Point defects in crystals that contain bismuth: density of states near the Fermi level, change in volume per atom and distance to the site's neighbours

For 6 point defects in crystals that contain bismuth, the density of states near the Fermi level, change in volume per atom and distance to the site's neighbours were calculated with LDA using GPAW and are given below.

\begin{tabular}{lrrrrr}
\hline
crystal & crystal structure & defect & DOS within 0.4 eV of the Fermi level (states/eV per atom) & change in volume (\%) & mean distance to neighbours (Å) \\
\hline
GaInBi2 & P-4m2 & 25\% Sn & 0.32 & 2.484 & 3.26 \\
Cu2AuBi3 & P-3m1 & 25\% Li & 0.43 & 0.753 & 2.82 \\
Pt2Bi3 & P6\_3/mmc & 16.7\% Pb & 0.49 & -0.516 & 2.81 \\
CdGeBi2 & P-4m2 & 25\% Sn & 0.43 & -2.958 & 2.96 \\
InBi & P4/nmm & 25\% Sn & 0.44 & -3.670 & 3.14 \\
Bi2Se & P-3m1 & 12.5\% Fe & 0.63 & -9.784 & 2.66 \\
\hline
\end{tabular}

- In most cases, the density of states near the Fermi level is lower where the distance to the site's neighbours is larger.
- The tendency is not followed by InBi with 25% Sn and Cu2AuBi3 with 25% Li. Although the distance to the site's neighbours of InBi with 25% Sn is larger (3.14 Å against 2.82 Å), its density of states near the Fermi level is higher than that of Cu2AuBi3 with 25% Li (0.44 states/eV per atom against 0.43 states/eV per atom).
- Among the crystals listed, Bi2Se with 12.5% Fe has the highest density of states near the Fermi level, at 0.63 states/eV per atom, and GaInBi2 with 25% Sn the lowest, at 0.32 states/eV per atom.